Using VASP with mBJ, the minimum direct gaps were calculated for 9 crystals that contain cadmium. The table shows the results. Before these calculations, the structures had been relaxed with another method, PBEsol. Mean atomic masses come straight from the formula, not from the calculations.

| crystal | structure | mean atomic mass (u) | minimum direct gap (eV) |
|---|---|---|---|
| CdSiO3 | C2/m | 38 | 3.671 |
| CdHg2Te3 | Imm2 | 149 | 0.564 |
| Zn3Cd3SeS5 | Cm | 64 | 2.839 |
| BeCd2Se3 | I-4m2 | 78 | 2.320 |
| CdPbSeS | R3m | 108 | 1.723 |
| SrCd2As2 | P-3m1 | 92 | 1.129 |
| MgCdF4 | Cmmm | 35 | 7.977 |
| Cd3SeS2 | P3m1 | 80 | 2.198 |
| ZnCdSiO4 | Imma | 39 | 3.223 |

Looking at the minimum direct gap column, the largest value belongs to MgCdF4 (7.977 eV) and the smallest to CdHg2Te3 (0.564 eV). On the whole, the minimum direct gap is smaller where the mean atomic mass is higher. CdPbSeS goes against this tendency. Its mean atomic mass is higher than that of SrCd2As2 (108 u against 92 u), yet its minimum direct gap, 1.723 eV, is larger than the 1.129 eV of SrCd2As2.